I calculated the change in volume per atom, distance to the site's neighbours and maximum gap near the Fermi level of 10 bromine-doped crystals with r2SCAN in the unnamed code, and the table below lists the results.

```
crystal     crystal structure                      defect  change in volume (%)  mean distance to neighbours (Å)  max. gap near the Fermi level (eV)
AlCuO2               P6_3/mmc  Br-doped, cell of 32 atoms                  6.34                             2.46                                 1.0
MgO2                     Pa-3  Br-doped, cell of 48 atoms                  4.40                             2.20                                 2.0
Zn2SeS                  P-4m2  Br-doped, cell of 32 atoms                  3.36                             2.69                                 2.1
C                     diamond  Br-doped, cell of 54 atoms                  5.22                             1.95                                 2.2
CdCu2SiTe4              I-42m  Br-doped, cell of 32 atoms                  0.58                             2.76                                 0.3
BaScCuSe3                Cmcm  Br-doped, cell of 36 atoms                  0.86                             2.85                                 1.0
MgZnSe2                  R-3m  Br-doped, cell of 52 atoms                  0.77                             2.89                                 0.9
CdGeP2                  I-42d  Br-doped, cell of 32 atoms                  2.18                             2.81                                 0.6
Pb4TeS3                  Amm2  Br-doped, cell of 32 atoms                 -0.37                             3.22                                 0.8
LiNbO3                    R3c  Br-doped, cell of 40 atoms                  5.78                             2.53                                 3.0
```

As a rule, a larger change in volume per atom goes with a larger maximum gap near the Fermi level in this table. Compare Br-doped AlCuO2 with Br-doped Zn2SeS: the first has the larger change in volume per atom (6.34 % against 3.36 %) and still the smaller maximum gap near the Fermi level (1.0 eV against 2.1 eV). I get a mean maximum gap near the Fermi level of 0.8 eV for the 3 crystals that contain copper and 1.7 eV for the remaining ones.